### Crystals of space group P4/nmm that contain selenium and their formation energy and lattice parameter a

We calculated the formation energy and lattice parameter a of 11 crystals of space group P4/nmm that contain selenium. The method was rev-vdW-DF2. The calculations ran in VASP. The mean atomic mass comes from the formula alone. No calculation was needed for it.

```
crystal   mean atomic mass (u)  formation energy (eV/atom)  a (Å)
KLiSe                       42                       -1.27  4.484
RbLiSe                      57                       -1.25  4.588
NiSe                        69                       -0.22  3.606
NaAgSe                      70                       -0.52  4.637
CsLiSe                      73                       -1.26  4.659
MgSn2Se3                    83                       -0.51  5.177
GeSnSe2                     87                       -0.17  5.031
CdSnSe2                     97                       -0.24  5.223
NaAuSe                     100                       -0.29  4.704
Cd2TeSe                    108                       -0.36  4.170
CdSnTeSe                   109                       -0.37  4.266
```

For these crystals, knowing the lattice parameter a does not help to guess the mean atomic mass. The lattice parameter a ranges from 3.606 Å for NiSe to 5.223 Å for CdSnSe2. The series KLiSe 4.484 Å, RbLiSe 4.588 Å, CsLiSe 4.659 Å replaces one element by the next one down the group. Each step raises the lattice parameter a.